## Computed elastic constant C44, density, Young's modulus and Debye temperature of crystals that contain niobium

In the following table you will find 10 crystals that contain niobium together with their elastic constant C44, density, Young's modulus and Debye temperature. All of these numbers were calculated with PBE in the unnamed code.

```
crystal,C44 (GPa),density (g/cm³),Young's modulus (GPa),elastic Debye temperature (K)
NbCr2WN2 (P4/nmm),75,10.3,350.9,541
TaNbAg2O6 (P4/m),56,7.8,214.3,468
NbN (I4_1md),210,8.1,558.0,792
NbSn3S8 (R-3m),20,4.0,50.2,254
Nb3Si (Pm-3n),70,7.6,212.4,425
NaNbO3 (R-3),25,4.1,97.5,426
Nb3Bi (Pm-3n),52,10.4,172.9,311
Ta2Nb3N5 (P-6m2),222,10.8,548.9,678
TaNb5N6 (P-62m),217,9.2,533.8,723
Li2NbVO6 (R-3),104,4.2,242.2,744
```

On the whole, the Young's modulus is higher where the elastic constant C44 is higher, though not in every case. The tendency does not hold for Nb3Si and TaNbAg2O6. The elastic constant C44 of Nb3Si is 70 GPa and that of TaNbAg2O6 is 56 GPa, but the Young's modulus of Nb3Si, 212.4 GPa, is lower than the 214.3 GPa of TaNbAg2O6. Of all the crystals here, Ta2Nb3N5 has the highest elastic constant C44 (222 GPa), while NbSn3S8 has the lowest (20 GPa). Averaged over the 4 crystals that contain nitrogen, the elastic constant C44 is 181 GPa, compared with 54 GPa for the remaining crystals.